### Crystals that contain copper, maximum zone-centre phonon frequency without LO shift and formation energy

The numbers in this table are calculated, not measured: maximum zone-centre phonon frequency without LO shift and formation energy for 10 crystals that contain copper, from SevenNet-l3i5 runs in SevenNet. Mean atomic mass comes straight from the formula, not from the calculations.

```
crystal,structure,mean atomic mass (u),"max. phonon at Γ, no LO shift (cm⁻¹)",formation energy (eV/atom)
ScInCu2O4,C2/m,43.9,652,-1.754
NaCuRe2O8,I-4,48.9,1027,-1.470
Cu2SiO3,Cmc2_1,33.9,1021,-1.454
Ga3InCu4O8,P-3m1,44.1,700,-1.251
Al3NiCu,P-3m1,40.6,378,-0.442
Li4CuAgSb2,R3m,55.3,330,-0.428
Al4CuRu,Cmmm,45.4,415,-0.403
CuPd2Sn3,R-3c,105.4,206,-0.347
NiCuSn8,C222,107.2,134,-0.042
InCu2Au,F-43m,109.7,141,-0.005
```

Roughly speaking, maximum zone-centre phonon frequency without LO shift runs against formation energy: a higher formation energy mostly goes with a lower maximum zone-centre phonon frequency without LO shift. Compare Cu2SiO3 with ScInCu2O4: formation energy is -1.454 eV/atom and -1.754 eV/atom, maximum zone-centre phonon frequency without LO shift is 1021 cm⁻¹ and 652 cm⁻¹. So Cu2SiO3 has the higher formation energy but the higher maximum zone-centre phonon frequency without LO shift.

Whether all of these crystals can be made is not something these calculations tell us, and some of them exist only on paper.